# Elastic constant C44, formation energy and lattice parameter a of crystals of space group P-3m1

Here are 7 crystals of space group P-3m1, each with its elastic constant C44, formation energy and lattice parameter a. The numbers come from calculations with optB88-vdW, run in CP2K.

```json
[
  {"crystal": "Hf2CN4", "C44 (GPa)": 14, "formation energy (eV/atom)": -1.43, "a (Å)": 3.508},
  {"crystal": "PtSnS4", "C44 (GPa)": 14, "formation energy (eV/atom)": -0.50, "a (Å)": 3.668},
  {"crystal": "Al2Ge2Te5", "C44 (GPa)": 2, "formation energy (eV/atom)": -0.28, "a (Å)": 4.162},
  {"crystal": "Ge3I4Br2", "C44 (GPa)": 6, "formation energy (eV/atom)": -0.78, "a (Å)": 4.236},
  {"crystal": "Y2Ge2Te5", "C44 (GPa)": 15, "formation energy (eV/atom)": -0.84, "a (Å)": 4.353},
  {"crystal": "GeSn2Te2Se", "C44 (GPa)": 43, "formation energy (eV/atom)": -0.29, "a (Å)": 4.420},
  {"crystal": "SrCa2As2", "C44 (GPa)": 32, "formation energy (eV/atom)": -1.26, "a (Å)": 4.810}
]
```

The elastic constant C44 is highest for GeSn2Te2Se (43 GPa) and lowest for Al2Ge2Te5 (2 GPa). In most cases, the crystals with the larger lattice parameter a also show the higher elastic constant C44. Al2Ge2Te5 and Hf2CN4 break the pattern. The lattice parameter a of Al2Ge2Te5, 4.162 Å, is larger than the 3.508 Å of Hf2CN4. Even so, its elastic constant C44 is lower: 2 GPa against 14 GPa.